## Minimum direct gaps of crystals that contain germanium

We calculated the minimum direct gaps of 13 crystals that contain germanium with LDA. The calculations used FLEUR. The table gives the results. All geometries had been optimized with r2SCAN before this work. Mean atomic masses are taken from the formula alone.

| crystal | structure | mean atomic mass (u) | minimum direct gap (eV) |
|---|---|---|---|
| GeC | P6_3mc | 42 | 3.09 |
| ZnGeO3 | R-3 | 37 | 2.57 |
| Si2GeSnO8 | Cmm2 | 31 | 2.48 |
| SiGe3O8 | P2/m | 31 | 2.28 |
| ZrGeSn2O8 | Cmm2 | 44 | 1.81 |
| GeO2 | rutile | 35 | 1.70 |
| Zn2GeSnO6 | R3 | 42 | 1.47 |
| SiGeSn2O8 | C2/m | 39 | 1.46 |
| Ba3GeSe4 | P4/mmm | 100 | 1.24 |
| GeSn3O8 | Pmmm | 46 | 0.80 |
| Ge4Te3Se | C2/m | 94 | 0.40 |
| Si2Ge | I4_1/amd | 43 | 0.37 |
| Ru4Si3Ge | R3 | 70 | 0.29 |

- The mean atomic mass largely runs against the minimum direct gap. Crystals with a larger minimum direct gap mostly show a lower mean atomic mass.
- Compare GeC with GeO2. The minimum direct gap of GeC is larger, at 3.09 eV against 1.70 eV. But its mean atomic mass is higher, at 42 u against 35 u.
- GeC has the largest minimum direct gap, 3.09 eV. Ru4Si3Ge has the smallest minimum direct gap, 0.29 eV.